We report here the density of states near the Fermi level and surface energy of 8 films with (110) faces that contain cobalt, as calculated at the PBE level in GPAW with local orbitals.

| crystal | crystal structure | film | DOS within 0.2 eV of the Fermi level (states/eV per atom) | surface energy (J/m²) |
|---|---|---|---|---|
| CoCu3(110) | Fm-3m | 6.1 Å | 1.0 | 1.885 |
| AlCo(110) | CsCl type | 16.1 Å | 0.5 | 2.252 |
| Al2CoRh(110) | P4/mmm | 4.2 Å | 1.0 | 2.143 |
| CoRu2Sn(110) | Heusler | 8.8 Å | 1.6 | 1.717 |
| MnGaCo2(110) | Heusler | 4.0 Å | 1.3 | 2.284 |
| TiBeCo2(110) | Heusler | 7.9 Å | 0.7 | 2.820 |
| CoSi2(110) | fluorite | 3.8 Å | 0.7 | 1.651 |
| CoRuSi2(110) | P4/mmm | 4.1 Å | 0.8 | 1.503 |

The highest density of states near the Fermi level in the table is that of CoRu2Sn(110) (1.6 states/eV per atom), and the lowest is that of AlCo(110) (0.5 states/eV per atom). The density of states near the Fermi level gives no useful indication of the surface energy for the crystals listed here.